For 10 crystals of space group R3 we calculated the band gap and mean nearest-neighbour distance with SCAN, running VASP, and the results are summarised below. Unlike the other columns, the mean atomic mass comes straight from the formula rather than from the calculations.

| crystal | band gap (eV) | mean nearest-neighbour distance (Å) | mean atomic mass (u) |
|---|---|---|---|
| Li2TaNbO6 | 4.41 | 1.9489 | 38.4 |
| Co4Si3Ge | 0.00 | 2.3044 | 49.1 |
| Li2SbAsO6 | 3.88 | 1.8970 | 30.7 |
| LiTaNbHO6 | 3.31 | 1.7481 | 37.8 |
| Al3BiO6 | 3.06 | 1.9179 | 38.6 |
| YAl3O6 | 5.88 | 1.8997 | 26.6 |
| Si7Sn | 0.00 | 2.3663 | 39.4 |
| Si13C | 0.93 | 2.1897 | 26.9 |
| NaLiTa2O6 | 4.09 | 1.9661 | 48.8 |
| Sc3BiO6 | 3.30 | 2.1009 | 44.0 |

In most cases a crystal with a larger band gap has a smaller mean nearest-neighbour distance. Not every pair fits. Li2TaNbO6 has a band gap of 4.41 eV and LiTaNbHO6 one of 3.31 eV, yet the mean nearest-neighbour distance of Li2TaNbO6 (1.9489 Å) is larger than that of LiTaNbHO6 (1.7481 Å). Of the crystals listed, 7 contain oxygen. Their mean band gap is 3.99 eV, compared with 0.31 eV for the rest. The band gap hardly separates LiTaNbHO6 (3.31 eV) from Sc3BiO6 (3.30 eV), yet their mean nearest-neighbour distances are 1.7481 Å and 2.1009 Å.

Whether each of these crystals can actually be made is not something these calculations show. Some exist only on paper.